### Crystals that contain zinc: phonon-limited resistivity at 300 K and density of states near the Fermi level

Each row holds one of 11 crystals that contain zinc, with its phonon-limited resistivity at 300 K and density of states near the Fermi level as calculated by r2SCAN in the unnamed code.

| crystal | structure | resistivity from phonons at 300 K (μΩ cm) | DOS within 0.2 eV of the Fermi level (states/eV per atom) |
|---|---|---|---|
| MgZnSn | half-Heusler | 14.6 | 0.195 |
| ZnCu | CsCl type | 4.0 | 0.235 |
| LaZn5 | P6/mmm | 30.7 | 0.355 |
| Mg2Zn | antifluorite | 5.6 | 0.461 |
| Ti3Zn2W | P4/mmm | 37.4 | 0.749 |
| ZnPt3 | Cu3Au type | 15.0 | 0.835 |
| ZrZnNi4 | F-43m | 31.9 | 0.594 |
| LaZnSi | P6_3/mmc | 54.6 | 0.635 |
| ZnPt | P4/mmm | 3.2 | 0.206 |
| ZnPd | P4/mmm | 3.9 | 0.209 |
| SrZnCuGe2 | I-4m2 | 15.0 | 0.217 |

The density of states near the Fermi level and the phonon-limited resistivity at 300 K tend to rise together: a higher density of states near the Fermi level usually comes with a higher phonon-limited resistivity at 300 K. Mg2Zn and SrZnCuGe2 run against this tendency: Mg2Zn has the higher density of states near the Fermi level (0.461 states/eV per atom against 0.217 states/eV per atom), yet its phonon-limited resistivity at 300 K is lower (5.6 μΩ cm against 15.0 μΩ cm). A further exception involves ZnPt3 and ZrZnNi4. ZnPt3 has the higher density of states near the Fermi level (0.835 states/eV per atom against 0.594 states/eV per atom), but its phonon-limited resistivity at 300 K is lower (15.0 μΩ cm against 31.9 μΩ cm). MgZnSn shows the lowest density of states near the Fermi level (0.195 states/eV per atom), while ZnPt3 shows the highest (0.835 states/eV per atom).